We calculated the minimum direct gap, maximum zone-centre phonon frequency without LO shift, birefringence and mean nearest-neighbour distance of 7 crystals that contain indium with PBEsol in the unnamed plane-wave code, and the results are listed below.

```
crystal    structure  minimum direct gap (eV)  max. phonon at Γ, no LO shift (cm⁻¹)  birefringence, extraordinary less ordinary index  mean nearest-neighbour distance (Å)
LiInS2         I-42d                    2.166                                378.88                                             0.069                               2.4291
La2AlInO6        R-3                    4.277                                686.05                                            -0.086                               2.0283
Be2InCuS4      I-42m                    1.632                                549.49                                             0.054                               2.1901
In2O3           Ia-3                    1.039                                597.93                                             0.000                               2.1427
YScIn2N4        R-3m                    1.935                                578.48                                            -0.099                               2.3165
Al5InN6         P31m                    3.009                                751.17                                             0.053                               1.9083
Sr2NbInO6      Fm-3m                    3.756                                847.59                                             0.000                               2.1632
```

If you sort the crystals by maximum zone-centre phonon frequency without LO shift, the mean nearest-neighbour distance generally falls as you go, if not at every single step. Sr2NbInO6 goes against this: its maximum zone-centre phonon frequency without LO shift is higher than that of La2AlInO6 (847.59 cm⁻¹ against 686.05 cm⁻¹), yet its mean nearest-neighbour distance is larger (2.1632 Å against 2.0283 Å).